Calculated with PET-OMAD-S in UPET, the mean nearest-neighbour distance and surface energy of 8 films with (0001) faces that contain magnesium are collected in the table below.

| crystal | crystal structure | film | mean nearest-neighbour distance (Å) | surface energy (J/m²) |
|---|---|---|---|---|
| Mg(0001) | R-3m | 5.2 Å | 3.1687 | 0.603 |
| Mg3Sn(0001) | P6_3/mmc | 5.2 Å | 3.1111 | 0.541 |
| Mg3Cd(0001) | P6_3/mmc | 12.7 Å | 3.0710 | 0.592 |
| CaMg2Sb2(0001) | P-3m1 | 14.9 Å | 2.8777 | 0.569 |
| Mg3Au(0001) | P6_3/mmc | 8.6 Å | 2.7478 | 0.874 |
| Mg3P2(0001) | P-3m1 | 13.0 Å | 2.5589 | 0.727 |
| MgTiO3(0001) | R-3 | 13.9 Å | 1.8903 | 1.104 |
| MgNiO3(0001) | R-3 | 4.5 Å | 1.8696 | 1.099 |

As a general tendency, a larger mean nearest-neighbour distance goes with a lower surface energy in this table. One exception: Mg(0001) has the larger mean nearest-neighbour distance (3.1687 Å against 2.8777 Å for CaMg2Sb2(0001)), yet its surface energy (0.603 J/m²) is higher than that of CaMg2Sb2(0001) (0.569 J/m²). The highest surface energy in the table belongs to MgTiO3(0001) (1.104 J/m²), the lowest to Mg3Sn(0001) (0.541 J/m²).